Table of volume per atom, density of states near the Fermi level and density for crystals of space group P6_3/mmc

Calculations with PBEsol in the unnamed plane-wave code gave the volume per atom, density of states near the Fermi level and density shown here. The table contains 9 crystals of space group P6_3/mmc. The mean atomic mass follows directly from the formula of each crystal.

| crystal | volume per atom (Å³) | DOS within 0.2 eV of the Fermi level (states/eV per atom) | density (g/cm³) | mean atomic mass (u) |
|---|---|---|---|---|
| IrB2 | 9.4 | 0.391 | 12.601 | 71.28 |
| Ti2S | 15.5 | 0.702 | 4.557 | 42.60 |
| SrSnTe3 | 32.8 | 0.685 | 5.967 | 117.83 |
| Ni3Si | 10.4 | 0.602 | 8.159 | 51.04 |
| HfNb2C | 15.8 | 1.004 | 9.910 | 94.08 |
| Ti2GeC | 13.0 | 0.396 | 5.760 | 45.09 |
| LaGaAu | 22.8 | 0.724 | 9.864 | 135.20 |
| Fe2Ge | 11.6 | 0.950 | 8.759 | 61.44 |
| Mn3Sn | 13.2 | 1.042 | 8.888 | 70.88 |

IrB2 has the highest density, with 12.601 g/cm³. Ti2S has the lowest, with 4.557 g/cm³. The density and the mean atomic mass tend to rise together. Where the density is higher, the mean atomic mass is mostly higher too.

Against the trend, the mean atomic mass of Mn3Sn is lower than that of SrSnTe3, at 70.88 u against 117.83 u. This holds although the density of Mn3Sn is higher, at 8.888 g/cm³ against 5.967 g/cm³. The lower density of SrSnTe3 comes from the room its atoms take up. Its volume per atom is 32.8 Å³, against 13.2 Å³ for Mn3Sn. The heavier atoms of SrSnTe3 do not offset this. Density is mass over volume, so this is the entire reason. HfNb2C and LaGaAu have nearly the same density, at 9.910 g/cm³ and 9.864 g/cm³. Their values of the mean atomic mass differ clearly, at 94.08 u and 135.20 u.